# Computed minimum optical phonon frequency, volume per atom, minimum direct gap and formation energy for crystals of space group R-3m

Calculations with LDA, carried out in GPAW, provide the minimum optical phonon frequency, volume per atom, minimum direct gap and formation energy of the 10 crystals of space group R-3m listed below.

```
crystal  min. optical phonon at Γ (cm⁻¹)  volume per atom (Å³)  minimum direct gap (eV)  formation energy (eV/atom)
SiC                                194.1                10.754                    1.760                      0.0770
SnPbTe2                             33.2                31.141                    0.170                     −0.3143
Na2ICl                              85.1                25.412                    2.975                     −1.7342
AlAuO2                             118.5                10.907                    1.812                     −2.1576
LiAlS2                             198.1                15.210                    2.971                     −1.3905
Mg2PI                               23.7                22.436                    1.351                     −0.9307
SrHfN2                             104.6                13.666                    0.700                     −1.7200
Ba2PI                               63.1                37.686                    0.965                     −1.5982
RbScSe2                             82.1                25.579                    1.875                     −1.6564
NaGaF4                             111.5                10.586                    4.804                     −2.7813
```

A tendency is apparent: where the minimum optical phonon frequency is higher, the volume per atom is usually smaller. The tendency is not followed by LiAlS2 and NaGaF4. Here LiAlS2 has the higher minimum optical phonon frequency, 198.1 cm⁻¹ compared with 111.5 cm⁻¹, while its volume per atom of 15.210 Å³ is larger than the value of 10.586 Å³ for NaGaF4.

Another case of this kind is found in Ba2PI and Mg2PI. The minimum optical phonon frequency of Ba2PI, 63.1 cm⁻¹, is higher than that of Mg2PI, 23.7 cm⁻¹. Nevertheless, the volume per atom of Ba2PI (37.686 Å³) is larger than that of Mg2PI (22.436 Å³). At 198.1 cm⁻¹, the minimum optical phonon frequency of LiAlS2 is the highest in this set. That of Mg2PI, at 23.7 cm⁻¹, is the lowest.